**Density and lattice parameter a for a set of crystals with the fluorite structure**

Using VASP with PBEsol+D3(BJ), we obtained the density and lattice parameter a of 7 crystals with the fluorite structure, listed below. The mean atomic mass comes from the formula alone and needs no calculation.

```json
[
  {"crystal": "PbO2", "density (g/cm³)": 10.7, "a (Å)": 5.30, "mean atomic mass (u)": 79.7},
  {"crystal": "HfO2", "density (g/cm³)": 11.2, "a (Å)": 5.00, "mean atomic mass (u)": 70.2},
  {"crystal": "LuH2", "density (g/cm³)": 9.9, "a (Å)": 4.91, "mean atomic mass (u)": 59.0},
  {"crystal": "SrCl2", "density (g/cm³)": 3.3, "a (Å)": 6.84, "mean atomic mass (u)": 52.8},
  {"crystal": "SnO2", "density (g/cm³)": 7.7, "a (Å)": 5.06, "mean atomic mass (u)": 50.2},
  {"crystal": "NiSi2", "density (g/cm³)": 5.0, "a (Å)": 5.34, "mean atomic mass (u)": 38.3},
  {"crystal": "MgH2", "density (g/cm³)": 1.7, "a (Å)": 4.67, "mean atomic mass (u)": 8.8}
]
```

In this set, the lattice parameter a spans 4.67 Å (MgH2) to 6.84 Å (SrCl2). We find no clear connection between the mean atomic mass and the lattice parameter a in this set.